Using UPET, PET-OMat-S calculations were carried out for 13 crystals with the rock-salt structure. The table holds their calculated shear modulus, volume per atom, elastic constant C44 and Poisson's ratio.

| crystal | shear modulus (GPa) | volume per atom (Å³) | C44 (GPa) | Poisson's ratio |
|---|---|---|---|---|
| YSe | 17 | 24.0 | 1 | 0.3939 |
| TlI | 6 | 45.1 | 3 | 0.3157 |
| SnSe | 23 | 27.8 | 12 | 0.2910 |
| NaCl | 15 | 23.1 | 13 | 0.2410 |
| LaS | 31 | 25.4 | 14 | 0.3247 |
| AlTe | 29 | 25.1 | 27 | 0.2693 |
| PbO | 36 | 18.2 | 28 | 0.3239 |
| YO | 83 | 13.9 | 65 | 0.2249 |
| HfN | 135 | 11.6 | 103 | 0.2746 |
| VN | 148 | 8.8 | 114 | 0.2773 |
| TbN | 120 | 15.1 | 118 | 0.1980 |
| CoH | 120 | 6.3 | 119 | 0.2550 |
| LuN | 135 | 13.4 | 133 | 0.1619 |

Where the Poisson's ratio was higher, the elastic constant C44 was usually lower. VN (Poisson's ratio 0.2773, elastic constant C44 114 GPa) and NaCl (Poisson's ratio 0.2410, elastic constant C44 13 GPa) did not fit: the crystal with the higher Poisson's ratio had the higher elastic constant C44. The 4 crystals that contain nitrogen had a mean Poisson's ratio of 0.2279. The others had a mean of 0.2933.